UPET 0.3.1 was used with PET-OMat-S for all entries. The table holds distance to the site's neighbours and change in volume per atom. It covers 8 molybdenum-doped crystals.

| crystal | crystal structure | defect | mean distance to neighbours (Å) | change in volume (%) |
|---|---|---|---|---|
| Sr3V2O8 | R-3m | Mo-doped, cell of 26 atoms | 1.797 | 1.9 |
| LiNbF6 | R-3 | Mo-doped, cell of 32 atoms | 1.913 | −0.3 |
| NbBiO4 | P2/c | Mo-doped, cell of 24 atoms | 2.011 | −0.5 |
| Ta3NbN4O4 | Cm | Mo-doped, cell of 48 atoms | 2.054 | −0.1 |
| LiTi2O4 | Imm2 | Mo-doped, cell of 35 atoms | 2.117 | 2.0 |
| Si | diamond | Mo-doped, cell of 54 atoms | 2.445 | 0.7 |
| NbCr2 | cubic Laves | Mo-doped, cell of 24 atoms | 2.531 | 1.5 |
| TaNb3As2P2 | Cm | Mo-doped, cell of 24 atoms | 2.555 | −0.8 |

Mo-doped LiTi2O4 has the largest change in volume per atom in the table, at 2.0 %. Mo-doped TaNb3As2P2 has the smallest, at −0.8 %. In this set, the distance to the site's neighbours does not follow the change in volume per atom in any clear way. The mean change in volume per atom is 0.0 % for the 5 crystals that contain niobium. It is 1.5 % for the remaining ones.